## Point defects in crystals that contain phosphorus compared by defect formation energy and gap between filled and empty levels

None of the values in this table are measured. The defect formation energy and gap between filled and empty levels of these 10 point defects in crystals that contain phosphorus come from r2SCAN calculations carried out in GPAW 26.7.0.

| crystal | crystal structure | defect | defect formation energy (eV) | gap between filled and empty levels (eV) |
|---|---|---|---|---|
| AlIn4P5 | R3m | P vacancy (site 3 of 5), cell of 29 atoms | 2.9 | 0.000 |
| B3AsP2 | I-4m2 | B vacancy (next to 2 As and 2 P), cell of 29 atoms | 3.5 | 0.000 |
| Al4As3P | Pmm2 | P-on-As antisite (site 1 of 2), cell of 32 atoms | -0.2 | 1.686 |
| Al3B2AsP4 | R3m | B-on-Al antisite (site 3 of 3), cell of 40 atoms | 0.9 | 0.535 |
| MoPO5 | P4/n | O vacancy (1-fold site), cell of 27 atoms | 4.2 | 0.774 |
| AlIn4As4P | Cm | Ar interstitial, cell of 31 atoms | 3.4 | 0.623 |
| MgCuP | Pnma | Cu vacancy, cell of 23 atoms | 0.3 | 0.000 |
| B12BiSb2As3P6 | Pm | B vacancy (site 4 of 9), cell of 23 atoms | 1.4 | 0.000 |
| In3SbP2 | C222 | In-on-P antisite (site 3 of 3), cell of 24 atoms | 1.7 | 0.000 |
| B2PN | R3m | P vacancy, cell of 51 atoms | 2.3 | 1.234 |

If you look for a link between gap between filled and empty levels and defect formation energy in these data, you will not find a clear one. The defects are neutral, and their energies are for atoms exchanged with the pure elements.